## Gap between filled and empty levels and maximum atomic spin moment for point defects in crystals that contain fluorine

Below are gap between filled and empty levels and maximum atomic spin moment of 7 point defects in crystals that contain fluorine. All values were calculated with PW91 in SIESTA. Before these calculations, each structure was relaxed with PBEsol.

```
crystal	crystal structure	defect	gap between filled and empty levels (eV)	max. spin moment of an atom (μB)
KSrCO3F	P-6m2	N-doped, cell of 42 atoms	1.30	0.8
CaF2	Pnma	Ca vacancy, cell of 23 atoms	0.00	0.3
VF2	P4_2/mnm	O-doped, +0.5% biaxial strain in the (001) plane, cell of 24 atoms	0.45	2.7
Cs2PtF6	Fm-3m	F vacancy, cell of 35 atoms	1.09	0.6
CoF2	P4_2/mnm	Co vacancy, −1.6% biaxial strain in the (001) plane, cell of 23 atoms	0.00	2.9
LiF	wurtzite	O-doped, cell of 36 atoms	0.96	0.9
SrCaF4	P4/mmm	Sr vacancy, cell of 47 atoms	0.00	0.2
```

Of all crystals here, the Co vacancy in CoF2 has the largest maximum atomic spin moment and the Sr vacancy in SrCaF4 the smallest. The maximum atomic spin moment does not follow the gap between filled and empty levels in any clear way here.